**Computed bulk modulus, minimum optical phonon frequency, mean nearest-neighbour distance and shear modulus of selected crystals of four elements**

Using SevenNet-l3i5 in SevenNet, I worked out the bulk modulus, minimum optical phonon frequency, mean nearest-neighbour distance and shear modulus for 18 crystals of four elements, and these calculated values make up the table below.

| crystal | structure | bulk modulus (GPa) | min. optical phonon at Γ (cm⁻¹) | mean nearest-neighbour distance (Å) | shear modulus (GPa) |
|---|---|---|---|---|---|
| Ti3VCN3 | P4mm | 281 | 146.0 | 2.0754 | 143.60 |
| Zr2HfCN2 | I4mm | 251 | 117.2 | 2.2787 | 133.70 |
| TaNb2P2C | Cm | 225 | 106.0 | 2.3500 | 96.22 |
| Y2ScInN4 | R-3m | 174 | 93.3 | 2.3657 | 95.41 |
| LaYHf2O7 | Imma | 167 | -87.0 | 2.1410 | 88.28 |
| MgScHC | P4/mmm | 120 | -59.0 | 2.1330 | 87.43 |
| CaSn2PbO6 | Fm-3m | 145 | -215.4 | 2.2178 | 81.50 |
| HfTiTa2O8 | Cmmm | 200 | 76.4 | 2.0295 | 80.10 |
| Hf2Nb2Si3Ge | Pm | 154 | 91.8 | 2.5386 | 65.73 |
| CoCuAgIr | P3m1 | 175 | 52.5 | 2.6309 | 61.99 |
| Co2ReWP2 | Pmn2_1 | 254 | 68.0 | 2.2542 | 61.45 |
| ScGaSnO5 | P2/m | 136 | 57.9 | 1.9681 | 60.72 |
| LiLa2TaO6 | P2_1/c | 100 | 57.9 | 2.1026 | 47.76 |
| LaTiBiO6 | P312 | 117 | 77.1 | 2.0628 | 42.60 |
| CoNi2AuSi4 | Pm | 164 | 63.2 | 2.3020 | 36.71 |
| CoCuSi2As2 | R3m | 133 | 58.4 | 2.3872 | 23.50 |
| AlGa2InS6 | Cm | 26 | 49.2 | 2.3224 | 16.20 |
| Al2GaInSe6 | R3 | 56 | 29.0 | 2.5481 | 10.70 |

Looking at the bulk modulus, the two ends of the range are Ti3VCN3 at 281 GPa and AlGa2InS6 at 26 GPa. The data suggest that the bulk modulus tends to increase with the shear modulus, even if not every crystal follows this. LaYHf2O7 goes against this. Its shear modulus is higher than that of Co2ReWP2 (88.28 GPa against 61.45 GPa), yet its bulk modulus is lower (167 GPa against 254 GPa). Taking the 3 crystals that contain gallium on their own gives a mean bulk modulus of 73 GPa, while the rest of the table averages 177 GPa. Following the usual convention, imaginary phonon frequencies are given in the table as negative numbers. A structure with such a frequency is not stable in this form. Whether each of these crystals can be made is not something this type of calculation can show, and some of them exist only on paper.